The table below contains 12 elemental crystals, together with their volume per atom, Drude plasma energy and density as calculated in SIESTA 5.4.2 with PW91.

```
crystal  structure  volume per atom (Å³)  Drude plasma energy (eV)  density (g/cm³)
Bi            R-3m                 36.94                     2.172              9.4
Na             fcc                 36.62                     6.127              1.0
Na            C2/m                 36.57                     6.143              1.0
Na             hcp                 36.58                     6.173              1.0
Na             bcc                 36.49                     6.173              1.0
Tc             hcp                 14.58                     8.013             11.2
Cd             hcp                 22.13                     8.186              8.4
Au             fcc                 18.23                     8.897             17.9
Zn             hcp                 14.48                     9.010              7.5
Si        I4_1/amd                 15.67                    10.379              3.0
Al        I4_1/amd                 19.54                    12.260              2.3
Al             fcc                 16.57                    12.515              2.7
```

The volume per atom broadly runs against the Drude plasma energy: where the Drude plasma energy is higher, the volume per atom is mostly smaller. One exception concerns Al (I4_1/amd) and Tc. The Drude plasma energy is higher for Al (I4_1/amd) (12.260 eV) than for Tc (8.013 eV), while the volume per atom of Al (I4_1/amd), at 19.54 Å³, is larger than that of Tc, at 14.58 Å³. Of all crystals listed, Al (fcc) has the highest Drude plasma energy (12.515 eV), while Bi has the lowest (2.172 eV). For the 4 crystals that contain sodium, the Drude plasma energy averages 6.154 eV. The other crystals average 8.929 eV.